## Crystals of space group I-4: minimum direct gaps

Listed below are 10 crystals of space group I-4 together with their minimum direct gaps. These values were obtained from calculations with HSE06@PBE performed in GPAW. Structural relaxation had been carried out separately, with PBEsol, prior to these calculations. Values of the mean atomic mass were taken from the chemical formula and did not come from the calculations.

```
crystal	mean atomic mass (u)	minimum direct gap (eV)
In2HgTe4	134.4	1.144
In2HgSe4	106.6	1.307
In2HgS4	79.8	1.999
BaCdW2O8	62.1	4.486
Zr2HfSnS8	61.3	2.246
BaSrW2O8	60.1	6.291
TlAsO4	57.2	3.520
Li2GePbS4	52.7	2.527
Cd4SiSnO8	51.7	2.473
LiAlGeO4	24.4	6.199
```

The minimum direct gap and the mean atomic mass tended to move in opposite directions: where the minimum direct gap was larger, the mean atomic mass was usually lower. A comparison of BaCdW2O8 and Cd4SiSnO8 gave a contrary result: BaCdW2O8 had a larger minimum direct gap (4.486 eV, against 2.473 eV for Cd4SiSnO8), but its mean atomic mass was higher (62.1 u, against 51.7 u). For the series In2HgS4 1.999 eV, In2HgSe4 1.307 eV, In2HgTe4 1.144 eV, which differed only in one element taken from successive periods of the same group, the minimum direct gap decreased each time.